For 12 crystals of space group Ama2, density and formation energy as calculated with PBEsol using SIESTA. Mean atomic mass: from the formula, not from the calculations.

\begin{tabular}{lrrr}
\hline
crystal & density (g/cm³) & mean atomic mass (u) & formation energy (eV/atom) \\
\hline
NbV2Al & 6.2 & 55.44 & -0.1209 \\
VMnZn & 7.6 & 57.09 & 0.0325 \\
NbV2Zn & 7.6 & 65.04 & -0.0066 \\
LaMoP3 & 4.6 & 65.56 & -0.3871 \\
NbV2Ga & 7.5 & 66.13 & -0.1663 \\
Ga2HgS4 & 5.0 & 66.90 & -0.7082 \\
NbV2In & 7.9 & 77.40 & 0.1111 \\
SrCu2SnSe4 & 5.5 & 81.16 & -0.6932 \\
In2CuAgSe4 & 5.6 & 89.62 & -0.3123 \\
SrCu2PbSe4 & 6.2 & 92.22 & -0.6277 \\
TaMnZn & 12.4 & 100.42 & -0.1265 \\
MnZnW & 13.1 & 101.39 & 0.0858 \\
\hline
\end{tabular}

Crystals with a higher formation energy mostly have a higher density. Against the trend, VMnZn has a higher formation energy than TaMnZn, 0.0325 eV/atom against -0.1265 eV/atom, while its density of 7.6 g/cm³ is lower than the 12.4 g/cm³ of TaMnZn. Mean formation energy: -0.5444 eV/atom for the 3 crystals that contain selenium, -0.1429 eV/atom for the rest. NbV2In tops the table in formation energy with 0.1111 eV/atom, and Ga2HgS4 comes last with -0.7082 eV/atom.